## Table of maximum zone-centre phonon frequency without LO shift, minimum optical phonon frequency and product of resistivity and mean free path for crystals that contain silicon

For each of 9 crystals that contain silicon the table gives maximum zone-centre phonon frequency without LO shift, minimum optical phonon frequency and product of resistivity and mean free path from PBE calculations run in VASP.

\begin{tabular}{lrrr}
\hline
crystal & max. phonon at Γ, no LO shift (cm⁻¹) & min. optical phonon at Γ (cm⁻¹) & resistivity × mean free path (×10⁻¹⁶ Ω m²) \\
\hline
HfMoSi (half-Heusler) & 231.66 & 123.38 & 21.61 \\
YPd2Si2 (I4/mmm) & 438.45 & 103.08 & 11.40 \\
FeRu2Si (Heusler) & 289.73 & 216.96 & 10.45 \\
LaCu2Si2 (I4/mmm) & 369.36 & 94.69 & 15.82 \\
Ni3Si (Cu3Au type) & 318.81 & 194.96 & 25.12 \\
Ru2SiGe (Heusler) & 260.64 & 175.98 & 14.53 \\
PdSiGe (P4/nmm) & 389.38 & -150.93 & 8.15 \\
HfTiSi (half-Heusler) & 229.15 & -39.51 & 8.21 \\
MoSi2 (I4/mmm) & 421.86 & 266.74 & 55.06 \\
\hline
\end{tabular}

MoSi2 has the largest product of resistivity and mean free path in the table (55.06 ×10⁻¹⁶ Ω m²), and PdSiGe has the smallest product of resistivity and mean free path (8.15 ×10⁻¹⁶ Ω m²). In this table, a larger product of resistivity and mean free path usually comes with a higher minimum optical phonon frequency. The tendency fails for HfMoSi compared with FeRu2Si. Its product of resistivity and mean free path is larger (21.61 ×10⁻¹⁶ Ω m² against 10.45 ×10⁻¹⁶ Ω m²), but its minimum optical phonon frequency is lower (123.38 cm⁻¹ against 216.96 cm⁻¹). Where a frequency in the table is negative, it is imaginary, and the structure is not stable in this arrangement.